## Table of Debye temperature and shear modulus for crystals that contain oxygen

Calculations with PBEsol in VASP were carried out for 8 crystals that contain oxygen, and the resulting Debye temperature and shear modulus are tabulated below.

\begin{tabular}{lrrr}
\hline
crystal & structure & elastic Debye temperature (K) & shear modulus (GPa) \\
\hline
ZrGe2O6 & P-31m & 680.45 & 118.06 \\
ZnSiO3 & Imm2 & 679.82 & 95.06 \\
BaTi2SnO6 & P4/mmm & 575.11 & 97.15 \\
SiO2 & P4\_32\_12 & 546.20 & 39.78 \\
NaO & Immm & 454.67 & 25.82 \\
HfTiPb2O6 & P4/mmm & 448.46 & 95.08 \\
RbBiO3 & cubic perovskite & 413.75 & 72.53 \\
Te8O & C2 & 176.12 & 17.53 \\
\hline
\end{tabular}

A tendency is seen for the Debye temperature to be higher in crystals whose shear modulus is higher. HfTiPb2O6 does not follow this tendency. Compared with SiO2, it has the higher shear modulus (95.08 GPa against 39.78 GPa), but the lower Debye temperature (448.46 K against 546.20 K). ZrGe2O6 has the highest Debye temperature of the table, 680.45 K, and Te8O the lowest, 176.12 K.